For 14 crystals that contain aluminium, I calculated the formation energies with PBEsol in VASP. The results are in the table below. The mean atomic mass is simply derived from the formula and is not a calculated result.

```
crystal      structure  formation energy (eV/atom)  mean atomic mass (u)
Li3MgAl4         P-4m2                     −0.0846                    19
Ba2AlSbO6       P4/mmm                     −2.5541                    52
Al3InN4         I4/mmm                     −0.8300                    31
Al9Rh2          P2_1/c                     −0.5026                    41
AlSb            P4/mmm                      0.1761                    74
LuTa2AlO8           P2                     −3.1698                    58
Al7GaN8           P3m1                     −1.4058                    23
Al3Pt             R-3m                     −0.4093                    69
TiMnAlPt         F-43m                     −0.7315                    81
VMnAlB2           C2/m                     −0.6010                    31
YAl2Si2          P-3m1                     −0.4059                    40
Al2Ni12BiSb       Fmm2                     −0.2249                    68
Sc2AlGaN4       I4/mmm                     −1.3442                    30
Al2In2As3P        Amm2                     −0.3160                    67
```

Of the crystals in the table, AlSb has the highest formation energy, at 0.1761 eV/atom, and LuTa2AlO8 has the lowest formation energy, at −3.1698 eV/atom. Across these crystals, the formation energy and the mean atomic mass vary without any clear relation to each other. For Al3Pt and YAl2Si2, the formation energy hardly differs (−0.4093 eV/atom against −0.4059 eV/atom), while the mean atomic mass differs clearly (69 u against 40 u).